This table holds 6 crystals that contain mercury. Each row gives the effective hole mass and band gap, calculated with LDA in SIESTA 5.4.2. The geometries are those relaxed with r2SCAN, not with the method used for the values.

| crystal | hole mass (mₑ) | band gap (eV) |
|---|---|---|
| Zn2HgS3 (P3m1) | 0.3 | 0.39 |
| NaGaHg2Se3S (Cm) | 0.2 | 0.41 |
| Zn5HgTe6 (P3m1) | 0.2 | 0.43 |
| Mg2ZnHgTe3S (Pmm2) | 0.5 | 0.58 |
| Mg5Hg3SeS7 (P3m1) | 0.4 | 0.69 |
| Cd2HgF6 (P-3m1) | 3.0 | 1.89 |

Crystals with a larger band gap mostly have a larger effective hole mass as well. An exception is Zn5HgTe6 against Zn2HgS3. Its band gap is larger (0.43 eV against 0.39 eV), yet its effective hole mass is smaller (0.2 mₑ against 0.3 mₑ). Expect the band gaps from LDA to be smaller than measured ones, as they usually are.